## Computed minimum direct gap, in-plane Young's modulus and effective electron mass for single layers that contain iodine

This table collects PBEsol results for the minimum direct gap, in-plane Young's modulus and effective electron mass of 8 single layers that contain iodine. I performed the calculations with VASP.

```
crystal  minimum direct gap (eV)  in-plane Young's modulus (N/m)  electron mass (mₑ)
SrIBr                        4.5                           14.90                 0.7
BaIBr                        4.6                           12.07                 0.9
YTeI                         2.3                           28.95                 0.6
SnIBr                        2.6                           15.13                 0.3
NbS2I2                       1.5                           40.45                 0.8
PbI2                         2.8                           13.37                 0.3
ScTeI                        1.7                           35.98                 0.7
PbIBr                        3.0                           14.15                 0.3
```

I find the highest in-plane Young's modulus for NbS2I2 and the lowest for BaIBr, at 40.45 N/m and 12.07 N/m respectively. As a rule, though not without exceptions, the crystals with a larger minimum direct gap are those whose in-plane Young's modulus is lower. An exception is found for SrIBr and PbI2: the minimum direct gap of SrIBr is larger (4.5 eV against 2.8 eV), yet its in-plane Young's modulus is higher (14.90 N/m against 13.37 N/m). The 4 crystals that contain bromine have a mean in-plane Young's modulus of 14.06 N/m, against 29.69 N/m for the rest.